# Data set: electron mean free path at 300 K and bulk modulus of crystals that contain nitrogen

This data set lists the electron mean free path at 300 K and bulk modulus of 19 crystals that contain nitrogen. All values were calculated with PBEsol in the unnamed plane-wave code.

| crystal | electron mean free path at 300 K (nm) | bulk modulus (GPa) |
|---|---|---|
| ZrHfTi2N4 (Pmm2) | 9.6 | 275.8 |
| Nb2AlN (R-3m) | 1.9 | 179.8 |
| WMoN2 (P3m1) | 1.8 | 301.1 |
| TiTa2N3 (Amm2) | 5.3 | 323.8 |
| La3InN (Pm-3m) | 6.2 | 71.9 |
| WMo3N4 (P-6m2) | 5.5 | 384.4 |
| ZrTaNb2N4 (P3m1) | 12.7 | 324.9 |
| ZrMoN (P3m1) | 7.8 | 224.4 |
| TiN (rock salt) | 4.3 | 301.6 |
| TiTaNbN3 (Amm2) | 5.8 | 318.3 |
| ZrHf3N4 (Pmmm) | 6.0 | 280.3 |
| Nb4Al2CN (P-3m1) | 6.3 | 182.0 |
| Ta2VCN2 (Pm) | 7.2 | 293.3 |
| TaNb2CN2 (P3m1) | 7.9 | 326.5 |
| Zr2CN (P4/mmm) | 9.2 | 254.3 |
| TaMoN2 (P-6m2) | 3.2 | 365.1 |
| Nb3MoN4 (Pmm2) | 10.2 | 349.7 |
| Mo2N (P-31m) | 2.4 | 322.8 |
| ZrNbCN (I4_1md) | 3.3 | 282.2 |

Within this table, bulk modulus and electron mean free path at 300 K show no clear relationship. The values of electron mean free path at 300 K span from 1.8 nm (WMoN2) up to 12.7 nm (ZrTaNb2N4).